## Films that contain scandium: calculated density of states near the Fermi level and mean nearest-neighbour distance

Calculated density of states near the Fermi level and mean nearest-neighbour distance are given below for 6 films that contain scandium. All values were obtained with PBE using GPAW 26.7.0.

```
crystal          crystal structure                     film  DOS within 0.2 eV of the Fermi level (states/eV per atom)  mean nearest-neighbour distance (Å)
SrSc2HfGe2(100)               I4mm                    8.5 Å                                                       1.11                                 2.82
ScAgHg(100)                      –   7 Å, Hg at the surface                                                       0.77                                 2.91
BaScSiGe(010)                    –   8 Å, Ge at the surface                                                       0.94                                 2.75
ScVGe4(110)                   F222                    8.8 Å                                                       0.72                                 2.57
Sc2Al5(11-20)                    –  10 Å, Sc at the surface                                                       0.94                                 2.78
ScAlRu2(110)                     –   9 Å, Al at the surface                                                       1.04                                 2.64
```

Within this set, the density of states near the Fermi level and the mean nearest-neighbour distance vary largely independently of each other.